The table lists the effective hole mass, band gap and mean nearest-neighbour distance of 9 crystals that contain aluminium, calculated with AM05 in VASP 6.6.1. The mean atomic mass is not a calculated result but follows from the formula. Measured band gaps are usually larger than those from AM05.

```
crystal     structure  hole mass (mₑ)  band gap (eV)  mean atomic mass (u)  mean nearest-neighbour distance (Å)
AlGaInAs3      C222_1           0.097          0.546                 72.72                               2.4951
AlGaIn2N4          Cm           0.250          0.595                 47.80                               1.9635
ScAl2GaN4      P4/mmm           0.298          0.672                 28.08                               2.0392
AlB2PN2         I-4m2           0.367          0.830                 17.93                               1.7643
AlGaIn2Se4         Pm           0.435          1.070                 80.28                               2.5032
ScAlIn2N4          Cm           1.394          1.359                 44.70                               2.0090
LaAlGa2O6          R3           1.957          3.075                 40.13                               1.9738
ScAlGa2O6          R3           2.101          3.745                 30.74                               1.9265
LaLuAl2O6       I-42m           1.003          3.865                 46.38                               1.9830
```

- In most pairs of crystals, the one with the larger band gap also has the larger effective hole mass.
- The trend fails for LaLuAl2O6 against LaAlGa2O6. With the larger band gap (3.865 eV against 3.075 eV), LaLuAl2O6 has the smaller effective hole mass (1.003 mₑ against 1.957 mₑ).
- For the 3 crystals that contain oxygen, the effective hole mass averages 1.687 mₑ. For the others it averages 0.473 mₑ.
- The effective hole mass is largest for ScAlGa2O6, at 2.101 mₑ, and smallest for AlGaInAs3, at 0.097 mₑ.